# Calculated volume per atom, density and band gap for crystals that contain bismuth

Table lists 6 crystals that contain bismuth with volume per atom, density and band gap, calculated with PBE+D3(BJ) in the unnamed plane-wave code. The mean atomic mass column comes from the formula, not from the calculations.

| crystal | volume per atom (Å³) | density (g/cm³) | mean atomic mass (u) | band gap (eV) |
|---|---|---|---|---|
| BiH2 (CdI2 type) | 13.92 | 8.4 | 70.3 | 0.0 |
| Cs2AgBiBr6 (Fm-3m) | 36.12 | 4.9 | 106.2 | 1.2 |
| SnBi2Te4 (R-3m) | 33.02 | 7.5 | 149.6 | 0.3 |
| InBi (P4/nmm) | 29.44 | 9.1 | 161.9 | 0.0 |
| BiTe (P-3m1) | 33.78 | 8.3 | 168.3 | 0.1 |
| Bi7Sb (R3m) | 34.44 | 9.6 | 198.1 | 0.7 |

In most rows a larger band gap goes with a larger volume per atom. Counterexample: band gap of SnBi2Te4 is larger than that of BiTe (0.3 eV, 0.1 eV), yet the volume per atom of SnBi2Te4 is smaller (33.02 Å³, 33.78 Å³). Band gaps calculated with PBE+D3(BJ) are usually smaller than measured ones.